### Results for crystals of two elements, Debye temperature and minimum optical phonon frequency

For 15 crystals of two elements, the Debye temperature and minimum optical phonon frequency were computed with MACE-MPA-0 in MACE. The table shows them.

```
crystal    structure  elastic Debye temperature (K)  min. optical phonon at Γ (cm⁻¹)
Co7Ni2         P-31m                         521.09                            116.9
CoRu7         P4/mmm                         556.24                            115.5
YAl2     cubic Laves                         452.65                            113.9
VCu3            Pmmn                         364.96                            111.2
V7Cu           Im-3m                         390.88                            110.0
Al4Ni3            Cm                         444.52                            104.5
TaW6            C2/m                         359.57                             96.6
Fe2Pd           C2/c                         293.32                             93.5
Al5Cu           C2/m                         334.09                             86.9
TcW3           Pm-3n                         339.11                             79.1
Ni5Pd2          Immm                         407.47                             78.2
SiSe2          I-42d                         214.93                             59.0
TaCu5           R-3c                         282.94                             47.3
GeSe2          I-42d                         170.82                             42.1
Ta3Te4        P6_3/m                         209.18                             39.6
```

There is a tendency for the minimum optical phonon frequency to be higher in crystals whose Debye temperature is higher. Ni5Pd2 and TaW6 go against this. The Debye temperature of Ni5Pd2 is higher (407.47 K against 359.57 K), but its minimum optical phonon frequency is lower (78.2 cm⁻¹ against 96.6 cm⁻¹). A further exception is Al4Ni3 compared with VCu3. Al4Ni3 has the higher Debye temperature (444.52 K versus 364.96 K), while its minimum optical phonon frequency of 104.5 cm⁻¹ is lower than that of VCu3, which is 111.2 cm⁻¹.